## Calculated density and volume per atom of elemental crystals

In Quantum ESPRESSO, with rVV10, the density and volume per atom were calculated for 10 elemental crystals, and the table reports the results.

\begin{tabular}{lrr}
\hline
crystal & density (g/cm³) & volume per atom (Å³) \\
\hline
Mg (hcp) & 1.80 & 22.44 \\
Be (P4\_2/mnm) & 1.89 & 7.91 \\
Be (hcp) & 1.91 & 7.82 \\
Be (bcc) & 1.94 & 7.73 \\
Sc (bcc) & 3.06 & 24.42 \\
Fe (hcp) & 8.94 & 10.37 \\
Mo (fcc) & 9.73 & 16.38 \\
Ru (hcp) & 11.90 & 14.10 \\
Au (bcc) & 17.66 & 18.52 \\
Au (fcc) & 17.76 & 18.42 \\
\hline
\end{tabular}

The volume per atom gives no clear indication of the density here. Dividing the mean atomic mass (in u) by the volume per atom (in Å³) and multiplying by 1.6605 gives the density in g/cm³. The 3 crystals that contain beryllium have a mean volume per atom of 7.82 Å³, the others one of 17.81 Å³.